**Mean nearest-neighbour distance and maximum zone-centre phonon frequency without LO shift for a set of crystals that contain hafnium**

For 16 crystals that contain hafnium, the mean nearest-neighbour distance and maximum zone-centre phonon frequency without LO shift given here were calculated with PBE, using the unnamed plane-wave code.

\begin{tabular}{lrr}
\hline
crystal & mean nearest-neighbour distance (Å) & max. phonon at Γ, no LO shift (cm⁻¹) \\
\hline
Zr3HfS8 (P-4m2) & 2.5502 & 364.22 \\
ScHfN2 (P4/nmm) & 2.2214 & 535.79 \\
HfNbAl6 (C2/m) & 2.7405 & 338.25 \\
SrHfSnPbO6 (Pmmm) & 2.2326 & 776.56 \\
HfWO4 (P-1) & 2.0577 & 707.32 \\
HfTa2 (cubic Laves) & 2.9326 & 226.84 \\
HfTi2PbO6 (P4/mmm) & 2.0961 & 673.49 \\
HfTaN2 (P-3m1) & 2.2582 & 478.61 \\
ZrHfO4 (P2/c) & 2.0756 & 766.83 \\
HfSi2 (I4/mmm) & 2.6832 & 275.23 \\
HfSi2GeO8 (I-4m2) & 1.7103 & 1024.41 \\
Zr4HfO10 (I4/m) & 2.2103 & 638.88 \\
Hf2SnC (P6\_3/mmc) & 2.4854 & 575.85 \\
ZrHfNbN3 (P3m1) & 2.2468 & 524.14 \\
SrHfO3 (I4/mcm) & 2.1989 & 794.07 \\
MgHfSi (P6\_3/mmc) & 2.7261 & 387.79 \\
\hline
\end{tabular}

The highest maximum zone-centre phonon frequency without LO shift in the table belongs to HfSi2GeO8 (1024.41 cm⁻¹), the lowest to HfTa2 (226.84 cm⁻¹). The maximum zone-centre phonon frequency without LO shift and the mean nearest-neighbour distance tend to move in opposite directions: where the maximum zone-centre phonon frequency without LO shift is higher, the mean nearest-neighbour distance is mostly smaller.

The tendency does not hold for SrHfSnPbO6 and HfTi2PbO6. With a maximum zone-centre phonon frequency without LO shift of 776.56 cm⁻¹, SrHfSnPbO6 exceeds HfTi2PbO6 (673.49 cm⁻¹) in this respect, but its mean nearest-neighbour distance of 2.2326 Å is larger than that of HfTi2PbO6, which is 2.0961 Å. For the subset of 7 crystals that contain oxygen, the average maximum zone-centre phonon frequency without LO shift amounts to 768.79 cm⁻¹, whereas the other crystals give an average of 411.86 cm⁻¹.